Density of states near the Fermi level and change in volume per atom of point defects in crystals that contain selenium

For 6 point defects in crystals that contain selenium, the density of states near the Fermi level and change in volume per atom below were calculated with PBEsol in VASP.

```
crystal    crystal structure                      defect  DOS within 0.4 eV of the Fermi level (states/eV per atom)  change in volume (%)
PdTeSe                  P3m1                     11.1% P                                                      0.426                  -1.3
TiWBSe                 P-6m2   S-doped, cell of 32 atoms                                                      0.398                  -0.9
Rh3Pb2Se2               R-3m   S-doped, cell of 28 atoms                                                      0.483                  -0.6
PdSe2                   Pa-3  As-doped, cell of 24 atoms                                                      0.551                  -0.4
Pd4Se3S5                  R3                       10% I                                                      0.557                   2.4
TlNi2Se2              I4/mmm  Br-doped, cell of 25 atoms                                                      0.709                   3.5
```

The largest change in volume per atom belongs to Br-doped TlNi2Se2, the smallest to PdTeSe with 11.1% P. Crystals with a higher density of states near the Fermi level mostly have a larger change in volume per atom. One exception: PdTeSe with 11.1% P has a higher density of states near the Fermi level than S-doped TiWBSe (0.426 states/eV per atom against 0.398 states/eV per atom), while its change in volume per atom is smaller (-1.3 % against -0.9 %).